# Table of bulk modulus and transverse speed of sound for a set of crystals that contain gallium

Listed below are the bulk modulus and transverse speed of sound of 9 crystals that contain gallium. All values are calculated, with PBEsol as the method and the unnamed code as the program.

| crystal | structure | bulk modulus (GPa) | transverse speed of sound (km/s) |
|---|---|---|---|
| Ga2Tl2Te3Se | Fmm2 | 29 | 1.464 |
| SrZnGaPt | R3m | 67 | 1.892 |
| Al2GaCu3S6 | C2/m | 81 | 2.484 |
| Al2GaAg3S6 | P31m | 84 | 2.587 |
| GaNi5As | P4/mmm | 195 | 3.114 |
| Ga2Ru | Fddd | 181 | 3.206 |
| Al2Ga2SbP3 | Amm2 | 74 | 3.323 |
| Ga6P5N | P31m | 95 | 3.580 |
| GaMoO4 | Cmmm | 229 | 4.284 |

Of the crystals in the table, GaMoO4 has the highest bulk modulus, at 229 GPa, and Ga2Tl2Te3Se the lowest, at 29 GPa. The table shows a tendency for bulk modulus and transverse speed of sound to increase together, though not without exceptions. This does not hold for Al2GaAg3S6 and Al2Ga2SbP3. The bulk modulus is 84 GPa for Al2GaAg3S6 and 74 GPa for Al2Ga2SbP3, while the transverse speed of sound is 2.587 km/s and 3.323 km/s, so the transverse speed of sound of Al2GaAg3S6 is lower.